### Results for point defects in crystals that contain vanadium: density of states near the Fermi level, maximum atomic spin moment and distance to the site's neighbours

The table below holds the density of states near the Fermi level, maximum atomic spin moment and distance to the site's neighbours of 12 point defects in crystals that contain vanadium. All values were calculated with r2SCAN in the unnamed plane-wave code.

```
crystal	crystal structure	defect	DOS within 0.4 eV of the Fermi level (states/eV per atom)	max. spin moment of an atom (μB)	mean distance to neighbours (Å)
NbVO4	I4_1md	25% W	0.24	1.61	1.9397
TiV3O8	Cmmm	N-doped, cell of 24 atoms	0.24	1.00	1.9466
Sr2VO4	I4/mmm	Fe-doped, cell of 35 atoms	0.19	3.83	2.0035
V3Al2WC2	P3m1	Mn-doped, cell of 32 atoms	0.53	2.76	2.0387
Ti3VAl2C2	P3m1	Mn-doped, cell of 32 atoms	0.41	2.90	2.1005
VO2	P4_2/mnm	Y-doped, cell of 24 atoms	0.36	0.94	2.1993
VCrO3	R3c	Cd-doped, cell of 40 atoms	0.24	2.35	2.2389
V2O3	R-3c	Cd-doped, cell of 40 atoms	0.41	1.72	2.2613
Nb4VSe8	P6_3/mmc	S-doped, cell of 26 atoms	0.34	1.92	2.4450
V2CoNiSi2	P-4m2	Cr-doped, cell of 24 atoms	0.48	3.09	2.5894
Ti2VPt	Heusler	Zn-doped, cell of 32 atoms	0.77	1.93	2.6639
VPt3	I4/mmm	Pd-doped, cell of 32 atoms	0.84	1.36	2.7500
```

At the extremes of maximum atomic spin moment stand Fe-doped Sr2VO4 with 3.83 μB and Y-doped VO2 with 0.94 μB. Across these crystals, the maximum atomic spin moment gives no clear indication of the density of states near the Fermi level. Nearly equal in maximum atomic spin moment (1.92 μB and 1.93 μB), S-doped Nb4VSe8 and Zn-doped Ti2VPt differ clearly in density of states near the Fermi level (0.34 states/eV per atom and 0.77 states/eV per atom).